**Table of volume per atom, effective electron mass and minimum direct gap for crystals that contain tantalum**

We now look at 7 crystals that contain tantalum. Their volume per atom, effective electron mass and minimum direct gap, as given below, come from WC calculations carried out in SIESTA 5.4.2.

| crystal | volume per atom (Å³) | electron mass (mₑ) | minimum direct gap (eV) |
|---|---|---|---|
| TaFeSb (half-Heusler) | 17.227 | 0.34 | 1.5 |
| TaSbO5 (I4mm) | 18.837 | 0.85 | 1.6 |
| TaTlF8 (Amm2) | 14.057 | 0.43 | 1.7 |
| Sr2LaTaO6 (Pmm2) | 16.939 | 0.50 | 2.6 |
| Li2TaNbO6 (C2) | 11.919 | 1.68 | 3.7 |
| LaTaO4 (P2/c) | 13.626 | 1.56 | 4.1 |
| NaLiTa2O6 (R3) | 11.982 | 2.36 | 4.6 |

The largest volume per atom in the table belongs to TaSbO5 (18.837 Å³). The smallest volume per atom belongs to Li2TaNbO6 (11.919 Å³). Crystals with a larger minimum direct gap mostly have a smaller volume per atom, although this is a tendency rather than a strict rule. Compare TaSbO5 with TaFeSb. Although the minimum direct gap of TaSbO5 (1.6 eV) is larger than that of TaFeSb (1.5 eV), the volume per atom of TaSbO5 (18.837 Å³) is larger than that of TaFeSb (17.227 Å³).